Using GPAW, we computed the formation energy, volume per atom and band gap of 10 crystals of four elements at the LDA level. The results are listed in the table.

| crystal | structure | formation energy (eV/atom) | volume per atom (Å³) | band gap (eV) |
|---|---|---|---|---|
| TaNbVC3 | I4mm | -0.5793 | 10.2 | 0.00 |
| TiAlBi2O6 | I4/m | -2.3701 | 11.1 | 0.00 |
| Ca2TiSnO6 | I4/m | -3.0354 | 11.4 | 3.38 |
| Sr2ZnMoO6 | Fm-3m | -2.7188 | 11.9 | 1.94 |
| YSc2InN4 | P4mm | -1.6234 | 12.0 | 0.27 |
| NbCoNiIr | Pmmm | -0.4023 | 12.5 | 0.00 |
| Ba2ZrSnO6 | Fm-3m | -3.1642 | 13.9 | 4.43 |
| Ba2InSbO6 | P4/mmm | -2.4439 | 13.9 | 0.00 |
| TiNbW2Si4 | Pmm2 | -0.3008 | 14.6 | 0.00 |
| Zn4TeSe2S | Pmm2 | -0.6403 | 21.8 | 0.98 |

The mean band gap is 1.95 eV among the 5 crystals that contain oxygen and 0.25 eV among the remaining ones. The band gap and the formation energy are inversely correlated: where the band gap is larger, the formation energy is usually lower. This trend is not without exceptions. Zn4TeSe2S has a larger band gap than Ba2InSbO6 (0.98 eV against 0.00 eV), yet its formation energy is higher (-0.6403 eV/atom against -2.4439 eV/atom).

It should be kept in mind that such calculations do not establish whether every one of these crystals can be synthesised, and several exist only on paper.